Each row of the table is one of 8 films with (110) faces that contain potassium. The columns hold surface energy and band gap, and these were computed in Quantum ESPRESSO with PBEsol.

```
crystal	crystal structure	film	surface energy (J/m²)	band gap (eV)
RbK2Cl3(110)	I4/mmm	6.3 Å	0.1	4.9
K2SiF6(110)	Fm-3m	5.7 Å	0.2	6.9
CsKF2(110)	P4/mmm	11.4 Å	0.1	4.5
CsKS(110)	half-Heusler	8.2 Å	0.2	1.7
CsKSiF6(110)	F-43m	12.1 Å	0.1	6.7
K2PtCl6(110)	Fm-3m	6.9 Å	0.1	2.1
KH(110)	rock salt	4.0 Å	0.3	2.6
K(110)	bcc	7.4 Å	0.1	0.0
```

K2SiF6(110) has the largest band gap in the table, 6.9 eV. At the other end, K(110) has the smallest band gap, 0.0 eV. Put the band gap column next to the surface energy column and no pattern appears. In this set there is no clear link between them.